# Band gaps of crystals of three elements

The table covers 9 crystals of three elements. Its columns give the band gaps, as calculated with WC in GPAW 26.7.0 with local orbitals. Structure relaxation was done earlier, with PBEsol. The mean atomic mass is not a calculated result. It follows from the chemical formula.

```
crystal	band gap (eV)	mean atomic mass (u)
NbAlF8 (Amm2)	4.046	27.2
NbGaF8 (Cmmm)	3.293	31.5
AlBN2 (R3m)	2.997	16.5
GaBN2 (R3m)	2.814	27.1
ZnBeTe2 (P-4m2)	1.736	82.4
NbTlF8 (Amm2)	1.627	44.9
MgCd2S3 (P3m1)	1.466	57.6
TaFeSb (half-Heusler)	0.845	119.5
W3PN2 (R32)	0.000	101.8
```

The band gap ranges from 0.000 eV for W3PN2 to 4.046 eV for NbAlF8. Crystals with a larger band gap mostly have a lower mean atomic mass.

Compare NbAlF8 and AlBN2. The band gap is 4.046 eV for NbAlF8 and 2.997 eV for AlBN2. The mean atomic mass is 27.2 u for NbAlF8 and 16.5 u for AlBN2. So NbAlF8 has the larger band gap but the higher mean atomic mass. An additional exception involves NbGaF8 and GaBN2. NbGaF8 has a larger band gap, with 3.293 eV against 2.814 eV for GaBN2. Its mean atomic mass of 31.5 u is nevertheless higher than the 27.1 u of GaBN2. The table holds 3 crystals that contain niobium. The mean band gap is 2.989 eV for these and 1.643 eV for the rest.